Crystals that contain indium, computed volume per atom and minimum optical phonon frequency

For 10 crystals that contain indium, the volume per atom and minimum optical phonon frequency were calculated with PBEsol using VASP. The results are collected in the following table.

```
crystal             volume per atom (Å³)  min. optical phonon at Γ (cm⁻¹)
Al2In3Sb3As2 (R3m)                29.762                               25
AlIn2Sb2P (P3m1)                  29.581                               27
GaIn4As4P (Imm2)                  26.486                               44
AlGa2In2As5 (Imm2)                24.849                               45
Al3In2As4P (Imm2)                 24.338                               48
Ga4InP5 (R3m)                     21.101                               45
In2CS (R3m)                       20.599                               66
Li2InCd (F-43m)                   18.468                              124
InHF2 (P4/mmm)                    16.335                               30
InNi2Sb (Pmn2_1)                  16.052                               85
```

There is a general tendency for the minimum optical phonon frequency to be lower in crystals whose volume per atom is larger. The tendency does not hold for Al3In2As4P and InHF2. Although the volume per atom of Al3In2As4P is larger (24.338 Å³, compared with 16.335 Å³), its minimum optical phonon frequency of 48 cm⁻¹ is higher than the 30 cm⁻¹ of InHF2.

Of the crystals in the table, Li2InCd has the highest minimum optical phonon frequency (124 cm⁻¹) and Al2In3Sb3As2 the lowest (25 cm⁻¹). For the 4 entries that contain aluminium, the minimum optical phonon frequency averages 36 cm⁻¹. The remaining entries average 66 cm⁻¹. InHF2 and InNi2Sb have nearly the same volume per atom (16.335 Å³ and 16.052 Å³) but clearly different values of the minimum optical phonon frequency (30 cm⁻¹ and 85 cm⁻¹). Calculations of this kind do not establish whether all of these crystals can be made, and some of them exist only on paper.